We ran PET-MAD-S 1.6 calculations in UPET on 13 crystals of space group P4/mbm, and the table shows the resulting density, bulk modulus and elastic constant C13.

| crystal | density (g/cm³) | bulk modulus (GPa) | C13 (GPa) |
|---|---|---|---|
| TiNb2Si2 | 6.17 | 159.3 | 90 |
| TiTa2Si2 | 10.12 | 169.2 | 87 |
| YB2C2 | 4.30 | 177.8 | 72 |
| Th3Al2 | 9.00 | 56.4 | 57 |
| La2Pd2Bi | 9.09 | 63.3 | 47 |
| LuB2C2 | 7.50 | 166.5 | 45 |
| Y2MgSb2 | 5.51 | 53.1 | 39 |
| V2Al5 | 3.66 | 121.8 | 38 |
| Na3SiH7 | 1.51 | 27.2 | 16 |
| KCaI3 | 3.50 | 17.2 | 9 |
| Rb3SiH7 | 2.79 | 17.7 | 8 |
| RbAsTe2 | 4.69 | 16.6 | 8 |
| Cs2IF | 4.18 | 12.2 | 6 |

Of all the crystals in the table, YB2C2 has the highest bulk modulus at 177.8 GPa, while Cs2IF has the lowest at 12.2 GPa. Sorting the table by elastic constant C13 shows the bulk modulus mostly rising with it, so crystals with a higher elastic constant C13 usually have a higher bulk modulus. TiNb2Si2 and YB2C2 break the pattern: TiNb2Si2 has the higher elastic constant C13 of the two (90 GPa versus 72 GPa), and still its bulk modulus (159.3 GPa) is lower than that of YB2C2 (177.8 GPa). The same happens with Th3Al2 and LuB2C2: although the elastic constant C13 of Th3Al2 is higher (57 GPa compared with 45 GPa), the bulk modulus of Th3Al2 is lower, at 56.4 GPa against 166.5 GPa for LuB2C2.